### Calculated density and volume per atom for crystals that contain oxygen

Below are 18 crystals that contain oxygen. Their density and volume per atom come from calculations with PET-MAD-S 1.6, run in UPET. Unlike the other columns, the mean atomic mass was not computed. It is simply read off from the formula.

```
crystal	mean atomic mass (u)	density (g/cm³)	volume per atom (Å³)
SiO2 (Fd-3m)	20	1.968	16.895
LiNO3 (R-3c)	14	2.413	9.489
K3IO (Pm-3m)	52	2.920	29.598
ScAlO3 (R3c)	24	4.065	9.797
Sr2MgB2O6 (C2/m)	29	4.241	11.289
YScV2O8 (I-4)	30	4.516	11.146
Mg2ZnCdO4 (P3m1)	36	4.693	12.845
Zn2Al3InO8 (R-3m)	32	5.279	10.213
VInO4 (P2/c)	38	5.785	10.992
Ba3ZrTi2O9 (P4/mmm)	50	6.104	13.473
Cs2PbO3 (Cmc2_1)	87	6.366	22.650
Ge3SnO8 (Pmmm)	39	6.401	10.043
Ba4Ti5PbO15 (P4/mmm)	49	6.508	12.614
LaTaO4 (I-4m2)	64	6.574	16.160
LiLaW2O8 (I-4)	53	6.605	13.441
HfTiO4 (I4_1/a)	48	7.582	10.598
Nb2Mo2CO3 (P3m1)	55	8.501	10.688
AlBiO3 (cubic perovskite)	57	8.911	10.583
```

The density is highest for AlBiO3 (8.911 g/cm³) and lowest for SiO2 (1.968 g/cm³). On the whole, a higher density goes with a higher mean atomic mass in this table. A few crystals may not follow this. The tendency does not hold everywhere. Take Zn2Al3InO8 and K3IO. The density of Zn2Al3InO8 is 5.279 g/cm³ and that of K3IO is 2.920 g/cm³, so Zn2Al3InO8 has the higher density. Even so, the mean atomic mass of Zn2Al3InO8 is lower than that of K3IO, 32 u compared with 52 u. The atoms of K3IO are heavier than those of Zn2Al3InO8, yet K3IO is the less dense of the two. The reason is that they take up more room, 29.598 Å³ per atom against 10.213 Å³. Density is the mean atomic mass divided by the volume per atom, so the extra room more than makes up for the heavier atoms.